**Computed density of states near the Fermi level and change in volume per atom for point defects in crystals that contain platinum**

Listed here are 12 point defects in crystals that contain platinum together with their density of states near the Fermi level and change in volume per atom. All values were obtained from PBEsol calculations carried out in Quantum ESPRESSO.

```
crystal	crystal structure	defect	DOS within 0.4 eV of the Fermi level (states/eV per atom)	change in volume (%)
Fe2Co2Ni7Pt	Pmm2	14.3% Cu	1.0	0.715
Co2Pt	CdI2 type	11.1% Cu	1.0	-1.239
PtMo3	Pm-3n	25% Au	0.9	0.568
PtTe	NiAs type	Sb-doped, cell of 32 atoms	0.5	2.418
AgAuPt2	P2/m	25% Ga	0.5	-0.933
CoPtO2	R-3m	Se-doped, cell of 28 atoms	0.5	3.793
ZrTiPt6	P6_3/mmc	Mn-doped, cell of 32 atoms	0.4	-0.094
GaInPt	half-Heusler	Ni-doped, cell of 24 atoms	0.4	-1.736
PtTeSe	P3m1	25% Sb	0.3	-0.559
In7Pt3	Im-3m	Cd-doped, cell of 40 atoms	0.3	-0.163
ZnPt	P4/mmm	25% Pd	0.2	-0.476
Pd3Pt3Si2Ge	Amm2	16.7% Cd	0.2	1.858
```

At 3.793 %, Se-doped CoPtO2 has the largest change in volume per atom in the table, and Ni-doped GaInPt, at -1.736 %, has the smallest. Knowing the change in volume per atom of a crystal in this table gives little indication of its density of states near the Fermi level.